The table below lists 13 crystals that contain tellurium with their formation energy, volume per atom and density, all calculated with AM05 in SIESTA 5.4.2.

```
crystal,structure,formation energy (eV/atom),volume per atom (Å³),density (g/cm³)
ZnHg4Te5,I-4m2,-0.1940,34.6,7.2
AlGaIn2Te4,I222,-0.1519,29.4,5.9
GeSn2Te3,P-3m1,-0.2274,30.0,6.4
CoTe2,CdI2 type,-0.0975,22.1,7.9
Sn4Te2SeS,C2/m,-0.3896,28.5,6.1
ZnCd3Te3Se,Amm2,-0.3401,31.1,5.8
HgCdTe2,Pmc2_1,-0.2677,35.1,6.7
CdPbTeSe,R3m,-0.4308,28.3,7.7
GaIn3Te2Se2,C2,-0.3669,29.0,5.9
Al2InAgTe4,I-4,-0.1847,30.7,5.3
HgCdTe2,P3m1,-0.2692,35.1,6.7
Mg2ZnTe3,P-3m1,-0.5636,25.0,5.5
Al3GaTe2Se2,C2,-0.2066,25.0,4.7
```

The volume per atom and the density appear unrelated in this table, at least in any clear way. The relation used here is simple: density is mean atomic mass divided by volume per atom, and with u and Å³ the conversion to g/cm³ is a factor of 1.6605. On average, the volume per atom is 34.9 Å³ for the 3 crystals that contain mercury and 27.9 Å³ for all others.